# Outward shift of the neighbours, defect formation energy and maximum shift of a host atom results for tin vacancies

For 11 tin vacancies, the outward shift of the neighbours, defect formation energy and maximum shift of a host atom were calculated at the PET-MAD-S 1.6 level in UPET 0.3.1. The results are tabulated below.

```
crystal      crystal structure                                                                 defect  mean outward shift of neighbours (Å)  defect formation energy (eV)  max. shift of a host atom (Å)
TaSnS2                P6_3/mmc                                           Sn vacancy, cell of 31 atoms                                −0.008                           0.7                           0.02
ZnAg6Sn                   Pmm2                                           Sn vacancy, cell of 31 atoms                                −0.066                           1.0                           0.08
MgSn2Pb3Se6               P3m1                             Sn vacancy (site 1 of 2), cell of 35 atoms                                 0.068                           0.5                           0.14
NbSnS2                P6_3/mmc                                           Sn vacancy, cell of 31 atoms                                −0.027                           0.8                           0.28
Sn                      I4/mmm                                           Sn vacancy, cell of 31 atoms                                −0.047                           0.3                           0.32
AlCu3Ag3Sn                  Pm                                           Sn vacancy, cell of 31 atoms                                −0.096                           1.1                           0.41
Si4GeSn2C5                P3m1                             Sn vacancy (site 2 of 2), cell of 35 atoms                                 0.110                           4.7                           0.53
ZrSnSe4                      –                                    Sn vacancy, sheet, cell of 35 atoms                                 0.211                           3.2                           0.86
Si5GeSnPb                   Cm                                           Sn vacancy, cell of 31 atoms                                −0.480                           1.7                           1.34
AuSnAs                      C2                                           Sn vacancy, cell of 35 atoms                                −0.439                           1.6                           1.37
GeSnSe4                    I-4  Sn vacancy, +0.8% biaxial strain in the (001) plane, cell of 29 atoms                                −0.540                           3.3                           1.61
```

As a rule, where the defect formation energy was higher, the maximum shift of a host atom was larger too. The trend did not hold for the Sn vacancy in ZnAg6Sn compared with the Sn vacancy in Sn. Although the Sn vacancy in ZnAg6Sn had the higher defect formation energy (1.0 eV versus 0.3 eV), its maximum shift of a host atom (0.08 Å) was smaller than that of the Sn vacancy in Sn (0.32 Å). Defect energies were computed for neutral defects, with atoms exchanged against the pure elements.